The maximum atomic spin moments of crystals of space group I4/mmm

We calculated the maximum atomic spin moments of 15 crystals of space group I4/mmm with LAK in VASP. The table reports the results. The structures used here come from an earlier relaxation with PBE. The mean atomic mass in the table comes from the chemical formula, not from the calculations.

```json
[
  {"crystal": "Mg7V", "mean atomic mass (u)": 27.63, "max. spin moment of an atom (μB)": 2.8},
  {"crystal": "CrN", "mean atomic mass (u)": 33.00, "max. spin moment of an atom (μB)": 2.7},
  {"crystal": "Sc2MnS4Cl2", "mean atomic mass (u)": 38.22, "max. spin moment of an atom (μB)": 3.7},
  {"crystal": "Sr3V2O7", "mean atomic mass (u)": 39.73, "max. spin moment of an atom (μB)": 1.0},
  {"crystal": "Al2Co2Cu", "mean atomic mass (u)": 47.08, "max. spin moment of an atom (μB)": 1.6},
  {"crystal": "Al8Co4Ni2PtRh", "mean atomic mass (u)": 54.19, "max. spin moment of an atom (μB)": 1.0},
  {"crystal": "MnFe4", "mean atomic mass (u)": 55.66, "max. spin moment of an atom (μB)": 3.1},
  {"crystal": "Fe", "mean atomic mass (u)": 55.84, "max. spin moment of an atom (μB)": 2.6},
  {"crystal": "MnNi4", "mean atomic mass (u)": 57.94, "max. spin moment of an atom (μB)": 3.7},
  {"crystal": "Pr2CuO4", "mean atomic mass (u)": 58.48, "max. spin moment of an atom (μB)": 1.7},
  {"crystal": "Fe6Co4NiPd", "mean atomic mass (u)": 61.33, "max. spin moment of an atom (μB)": 3.2},
  {"crystal": "TmAg2B2C", "mean atomic mass (u)": 69.72, "max. spin moment of an atom (μB)": 1.4},
  {"crystal": "CsNi2Se2", "mean atomic mass (u)": 81.65, "max. spin moment of an atom (μB)": 1.1},
  {"crystal": "EuGa4", "mean atomic mass (u)": 86.17, "max. spin moment of an atom (μB)": 6.4},
  {"crystal": "BaCrSb2", "mean atomic mass (u)": 108.21, "max. spin moment of an atom (μB)": 3.7}
]
```

Within this set, knowing the mean atomic mass of a crystal says little about its maximum atomic spin moment.